Crystals of space group Pmm2 and their calculated volume per atom, density of states near the Fermi level and density

For 13 crystals of space group Pmm2 we calculated the volume per atom, density of states near the Fermi level and density with PBEsol in VASP, and the table collects the results. The column with the mean atomic mass needs no calculation at all. You can read it off the formula.

```
crystal     volume per atom (Å³)  mean atomic mass (u)  DOS within 0.2 eV of the Fermi level (states/eV per atom)  density (g/cm³)
Na2Mg2GeSe                26.780                  41.0                                                      0.247             2.54
AlGaB2Sb4                 23.079                  75.7                                                      0.296             5.44
ZrTaV2Si4                 14.792                  60.8                                                      0.690             6.83
SiPbC2                    15.208                  64.8                                                      0.337             7.08
Ge2SnPb3C2                23.878                 113.7                                                      0.282             7.91
HgSnTeSe                  27.447                 131.5                                                      0.223             7.95
Cu6GeSn                   13.072                  71.6                                                      0.257             9.09
HfTiMo2N4                  9.989                  59.3                                                      0.285             9.86
ZrW3Si4                   15.330                  94.4                                                      0.424            10.22
Ni6PdPt                   11.596                  81.7                                                      1.830            11.70
Zn3Pt3Bi2                 18.138                 149.9                                                      0.402            13.73
MnCoPdPt5                 14.175                 149.5                                                      1.229            17.51
CuPtW2                    14.426                 156.6                                                      0.524            18.02
```

In general, a higher density comes with a higher mean atomic mass in this table, with some exceptions. Not every pair fits. For HfTiMo2N4 the density is 9.86 g/cm³ and for AlGaB2Sb4 it is 5.44 g/cm³, so HfTiMo2N4 is ahead there. Its mean atomic mass, however, is lower: 59.3 u for HfTiMo2N4, 75.7 u for AlGaB2Sb4.

Compare the volumes per atom: 23.079 Å³ for AlGaB2Sb4 and 9.989 Å³ for HfTiMo2N4. The extra room in AlGaB2Sb4 more than makes up for its heavier atoms, and because density is mean atomic mass over volume per atom, that explains why AlGaB2Sb4 is less dense. Of all the crystals here, CuPtW2 has the highest density, at 18.02 g/cm³, and Na2Mg2GeSe has the lowest, at 2.54 g/cm³.